## Computed defect formation energy, outward shift of the neighbours and maximum shift of a host atom across point defects in crystals that contain antimony

Below are the defect formation energy, outward shift of the neighbours and maximum shift of a host atom of 13 point defects in crystals that contain antimony. All values come from PET-MAD-S 1.6+D3(BJ) calculations run in UPET.

| crystal | crystal structure | defect | defect formation energy (eV) | mean outward shift of neighbours (Å) | max. shift of a host atom (Å) |
|---|---|---|---|---|---|
| Na3SbSe4 | I-43m | Na vacancy, cell of 31 atoms | 2.73 | 0.06 | 0.400 |
| AlGaIn2SbAs3 | Pm | Sb-on-Al antisite, cell of 32 atoms | 2.44 | 0.23 | 0.265 |
| InSb3Se6 | R3m | Se vacancy (site 5 of 6), cell of 29 atoms | 1.82 | -0.19 | 0.297 |
| Bi2Sb4Te9 | Cm | Te vacancy (site 6 of 9), cell of 29 atoms | 1.80 | -0.15 | 0.697 |
| Bi2Sb2Te5S | Cm | Te vacancy (site 1 of 5), cell of 29 atoms | 1.62 | -0.17 | 0.184 |
| Sb4Te3Se3 | C2/m | Sb vacancy (site 2 of 2), cell of 29 atoms | 1.38 | 0.10 | 0.532 |
| InSb3S6 | R3m | S-on-Sb antisite (site 2 of 3), cell of 30 atoms | 1.32 | 0.01 | 0.293 |
| Sb4Te3S3 | – | Sb-on-S antisite (6-fold site), sheet, cell of 20 atoms | 1.30 | 0.05 | 0.141 |
| InSb3Te3Se3 | P1 | Se-on-Sb antisite (site 3 of 3), cell of 30 atoms | 1.19 | 0.15 | 0.485 |
| Bi2Sb2Te3Se3 | R3m | Sb-on-Bi antisite (next to 3 Se and 3 Te), cell of 30 atoms | 0.33 | -0.03 | 0.066 |
| Sb2SeSI2 | P2_1/m | Se-on-S antisite, cell of 24 atoms | 0.19 | 0.04 | 0.069 |
| Sb4Te5S | P1 | S-on-Te antisite (site 4 of 5), cell of 30 atoms | -0.11 | -0.08 | 0.204 |
| BiSb3Te4Se2 | R3m | Bi-on-Sb antisite (site 2 of 3), cell of 30 atoms | -0.38 | 0.04 | 0.073 |

As far as this table goes, knowing the maximum shift of a host atom says little about the outward shift of the neighbours. Although the Se vacancy in InSb3Se6 and the S-on-Sb antisite in InSb3S6 have nearly the same maximum shift of a host atom (0.297 Å and 0.293 Å), their outward shifts of the neighbours differ clearly, at -0.19 Å and 0.01 Å. At 0.23 Å, the outward shift of the neighbours of the Sb-on-Al antisite in AlGaIn2SbAs3 is the largest in the set, while the Se vacancy in InSb3Se6 comes lowest with -0.19 Å. For the rest of the table the mean outward shift of the neighbours is 0.04 Å, whereas the 4 crystals that contain bismuth average -0.08 Å. Each defect is neutral, and its energy is for atoms exchanged with the pure elements.